### Computed density of states near the Fermi level, formation energy and volume per atom of crystals of space group P-6m2

Here are 16 crystals of space group P-6m2 with their density of states near the Fermi level, formation energy and volume per atom, calculated with rev-vdW-DF2 using CP2K 2026.2. The average atomic mass column needs no calculation beyond the formula itself.

```
crystal	DOS within 0.2 eV of the Fermi level (states/eV per atom)	formation energy (eV/atom)	mean atomic mass (u)	volume per atom (Å³)
HfWTe2S2	0.54	-0.636	114	22.613
TaRuN2	0.90	-0.329	78	10.583
PtTeS	0.61	0.023	118	22.094
AlCu2Ag	0.36	0.173	65	16.540
TaWSe4	0.43	-0.663	113	21.729
ZrTaNb2N4	0.23	-1.493	64	11.013
ReAsF	0.75	-0.114	93	14.943
TaMoSe4	0.43	-0.732	99	21.665
ScNbTe2Se2	1.03	-0.787	92	26.464
TiSnS4	0.55	-0.726	49	20.739
HgSnSe2	0.21	-0.093	119	36.055
HfSiC2	0.18	0.342	58	12.958
NbWS4	0.44	-1.106	67	18.750
TaAlSe4	0.93	-0.590	87	22.554
TaPbSe2	0.42	-0.675	137	24.989
WMoBi2I2	1.27	0.540	159	27.179
```

Crystals with a larger volume per atom mostly have a higher mean atomic mass as well, though not in every case. Against this, TiSnS4 has a larger volume per atom than TaRuN2 (20.739 Å³ against 10.583 Å³), while its mean atomic mass is lower: 49 u against 78 u. Of all the crystals here, HgSnSe2 has the largest volume per atom (36.055 Å³) and TaRuN2 the smallest (10.583 Å³).